Table of mean nearest-neighbour distance, effective hole mass and effective electron mass for crystals that contain aluminium

This table summarises the mean nearest-neighbour distance, effective hole mass and effective electron mass of 9 crystals that contain aluminium. Each value comes from a GFN1-xTB calculation run in tblite.

```
crystal	structure	mean nearest-neighbour distance (Å)	hole mass (mₑ)	electron mass (mₑ)
AlB3As2N2	Cm	1.771	0.32	0.302
AlB4As4N	R3m	1.939	0.32	0.358
AlB3P2N2	Cm	1.758	0.37	0.325
AlB5N6	R3	1.603	1.04	2.092
AlB3PN3	Imm2	1.559	1.11	0.862
AlB4P2N3	Cm	1.586	1.16	1.269
AlB3P2N2	P2_1/m	1.738	1.19	1.456
AlB7P4N4	Pmm2	1.609	2.04	0.328
AlB4N5	R3m	1.584	2.80	2.516
```

On the whole, the mean nearest-neighbour distance tends to fall as the effective hole mass rises. The tendency does not hold for AlB7P4N4 and AlB3PN3. The effective hole mass is 2.04 mₑ for AlB7P4N4 and 1.11 mₑ for AlB3PN3, while the mean nearest-neighbour distance is 1.609 Å and 1.559 Å respectively, so the mean nearest-neighbour distance of AlB7P4N4 is larger. A second departure from the trend is found for AlB3P2N2 (P2_1/m) and AlB5N6. Although the effective hole mass of AlB3P2N2 (P2_1/m) is larger (1.19 mₑ compared with 1.04 mₑ), its mean nearest-neighbour distance is larger, at 1.738 Å against 1.603 Å for AlB5N6. Some of the crystals considered here exist only on paper, and the calculations do not show which of them can be made.